**Computed elastic constant C11 and elastic constant C44 of crystals that contain manganese**

For 14 crystals that contain manganese, the table reports the elastic constant C11 and elastic constant C44. These are calculated values: MACE was used with MACE-MPA-0 throughout. The column with the mean atomic mass is derived from the formula of each crystal rather than calculated.

<table>
<tr><th>crystal</th><th>structure</th><th>C11 (GPa)</th><th>mean atomic mass (u)</th><th>C44 (GPa)</th></tr>
<tr><td>MnFePt6</td><td>P4/mmm</td><td>329.92</td><td>160.16</td><td>110</td></tr>
<tr><td>HfMnSi</td><td>P6_3/mmc</td><td>258.13</td><td>87.17</td><td>69</td></tr>
<tr><td>MnFe2NiGe2</td><td>P3m1</td><td>240.19</td><td>61.76</td><td>43</td></tr>
<tr><td>MnAlFeNi</td><td>F-43m</td><td>199.66</td><td>49.11</td><td>140</td></tr>
<tr><td>LaScMn2O6</td><td>P-3m1</td><td>200.52</td><td>38.97</td><td>82</td></tr>
<tr><td>MnGaNi2</td><td>Heusler</td><td>167.39</td><td>60.51</td><td>121</td></tr>
<tr><td>Mn2FeCo2</td><td>I4/mmm</td><td>295.18</td><td>56.72</td><td>128</td></tr>
<tr><td>MnBC</td><td>P-6m2</td><td>547.66</td><td>25.92</td><td>58</td></tr>
<tr><td>Mn3FeGe4</td><td>R3</td><td>203.47</td><td>63.90</td><td>71</td></tr>
<tr><td>TiMnAsP</td><td>P3m1</td><td>99.58</td><td>52.18</td><td>111</td></tr>
<tr><td>Mn2ZnNi3</td><td>P4/mmm</td><td>174.93</td><td>58.56</td><td>112</td></tr>
<tr><td>MnNi9PdPt</td><td>P4mm</td><td>274.61</td><td>73.72</td><td>122</td></tr>
<tr><td>Mn3GaFe3Ge</td><td>P4mm</td><td>136.15</td><td>59.34</td><td>103</td></tr>
<tr><td>MnFeNi2</td><td>I-4m2</td><td>247.79</td><td>57.04</td><td>116</td></tr>
</table>

The elastic constant C11 does not follow the elastic constant C44 in any clear way here. The 3 crystals that contain germanium have a mean elastic constant C44 of 72 GPa, and the others one of 106 GPa. With an elastic constant C44 of 110 GPa for MnFePt6 and 111 GPa for TiMnAsP, the two are close in this respect. Their elastic constant C11, however, differs clearly, at 329.92 GPa against 99.58 GPa.